## Calculation of densities of states near the Fermi level for crystals that contain osmium

Below, 11 crystals that contain osmium are listed together with their densities of states near the Fermi level, which were obtained from PBEsol calculations in GPAW 26.7.0. The structures used here had been relaxed beforehand with PBE. The mean atomic mass is included for reference and follows from the formula rather than from the calculations.

| crystal | DOS within 0.2 eV of the Fermi level (states/eV per atom) | mean atomic mass (u) |
|---|---|---|
| MnGaPtOs (F-43m) | 0.66 | 127 |
| Sc4AlInOs2 (Pmmm) | 0.33 | 88 |
| CdOs4PbB4 (Cmmm) | 0.54 | 112 |
| Zn4GaInOs2 (R-3m) | 0.52 | 103 |
| LiOsO3 (R-3c) | 0.55 | 49 |
| OsMoTe2Se2 (P2/m) | 0.55 | 117 |
| CaOsS3 (I4/mcm) | 0.48 | 65 |
| CaOsS3 (cubic perovskite) | 1.05 | 65 |
| MgZn4GaOs2 (R-3m) | 0.40 | 92 |
| Ba2CaOsO6 (Fm-3m) | 0.53 | 60 |
| Zn4GaCdOs2 (R-3m) | 0.40 | 103 |

For CaOsS3 (cubic perovskite) a density of states near the Fermi level of 1.05 states/eV per atom was obtained, the highest in the set, and for Sc4AlInOs2 one of 0.33 states/eV per atom, the lowest. No consistent trend of the mean atomic mass with the density of states near the Fermi level could be identified in the table. The density of states near the Fermi level of Zn4GaInOs2, 0.52 states/eV per atom, is close to that of Ba2CaOsO6, 0.53 states/eV per atom. The mean atomic mass, however, is 103 u for Zn4GaInOs2 and 60 u for Ba2CaOsO6. The 3 crystals that contain calcium have a mean density of states near the Fermi level of 0.69 states/eV per atom. For the others, the mean is 0.49 states/eV per atom.